Calculated band gaps for crystals that contain oxygen

The band gaps of 9 crystals that contain oxygen are tabulated below. I obtained them from calculations with LDA, carried out in CP2K 2026.2. Structural relaxation was done separately, with r2SCAN, before the calculations reported here. The mean atomic mass in the table is not a calculated result. It follows directly from the chemical formula. As usual with LDA, these band gaps are probably smaller than measured ones.

| crystal | band gap (eV) | mean atomic mass (u) |
|---|---|---|
| NaCoO2 (R-3m) | 0.755 | 28.5 |
| K2Na2Cl2O (I4/mmm) | 0.936 | 30.2 |
| Y2O3 (Ia-3) | 4.003 | 45.2 |
| Al6O (R-3m) | 0.000 | 25.4 |
| RbV2SbO6 (I-42m) | 0.000 | 40.5 |
| ZrO (P-62m) | 0.000 | 53.6 |
| MgZrTiO5 (Amm2) | 2.935 | 30.4 |
| LaYAl2O6 (R32) | 4.484 | 37.8 |
| LaSc2TiO6 (R3) | 0.000 | 37.3 |

Knowing the band gap of a crystal in this set tells me little about its mean atomic mass.